Notes on mean nearest-neighbour distance and formation energy in crystals that contain selenium

Calculated mean nearest-neighbour distance and formation energy for 10 crystals that contain selenium (PBE, CP2K 2026.2). The column of mean atomic mass was worked out from the formulae, not calculated.

```
crystal        structure  mean atomic mass (u)  mean nearest-neighbour distance (Å)  formation energy (eV/atom)
Pb2TeSe               Cm                 155.2                               3.0391                      −0.484
Ge4Te3Se           Pm-3m                  94.0                               2.9739                      −0.127
Mg3ZnSe4            Cmmm                  56.8                               2.7145                      −0.996
MnCd5Te4Se2           Cm                 107.1                               2.7066                      −0.579
CdSe         zinc blende                  95.7                               2.6910                      −0.627
Pt2SeS             P-6m2                 125.3                               2.6258                       0.026
Ru3Te5Se              Cm                 113.4                               2.6150                      −0.130
Ta2Se8I             I422                 101.9                               2.5558                      −0.566
ZnCd2HgSe3S           Pm                  95.0                               2.5359                      −0.532
PdSe              P4_2/m                  92.7                               2.4847                      −0.274
```

No clear trend links the mean nearest-neighbour distance to the mean atomic mass here. Range of mean nearest-neighbour distance: from 2.4847 Å for PdSe up to 3.0391 Å for Pb2TeSe.